This table collects calculated values of maximum zone-centre phonon frequency without LO shift and elastic constant C12 for 9 crystals that contain oxygen. The calculations used rigid-ion Morse as implemented in LAMMPS.

| crystal | max. phonon at Γ, no LO shift (cm⁻¹) | C12 (GPa) |
|---|---|---|
| TiO2 (rutile) | 882.50 | 160.35 |
| Mg2ScAl3O8 (R-3m) | 902.61 | 141.47 |
| MgZn6O7 (R3m) | 702.47 | 119.63 |
| CaZn3O4 (P-43m) | 646.19 | 116.52 |
| Zn2Ni3O5 (R-3m) | 715.34 | 116.40 |
| TiSiO4 (F-43m) | 1058.20 | 96.51 |
| SrCaO2 (P-6m2) | 579.24 | 65.75 |
| Ca3ZnO4 (Pm-3m) | 576.32 | 52.59 |
| Sr2CaO3 (P-3m1) | 505.99 | 50.34 |

Where the elastic constant C12 is higher, the maximum zone-centre phonon frequency without LO shift is usually higher too. MgZn6O7 and TiSiO4 form an exception. The elastic constant C12 of MgZn6O7 (119.63 GPa) is higher than that of TiSiO4 (96.51 GPa). Even so, the maximum zone-centre phonon frequency without LO shift of MgZn6O7 (702.47 cm⁻¹) is lower than that of TiSiO4 (1058.20 cm⁻¹). A mean maximum zone-centre phonon frequency without LO shift of 576.94 cm⁻¹ holds for the 4 crystals that contain calcium. The rest have a mean of 852.22 cm⁻¹. The maximum zone-centre phonon frequency without LO shift is highest for TiSiO4 (1058.20 cm⁻¹). It is lowest for Sr2CaO3 (505.99 cm⁻¹).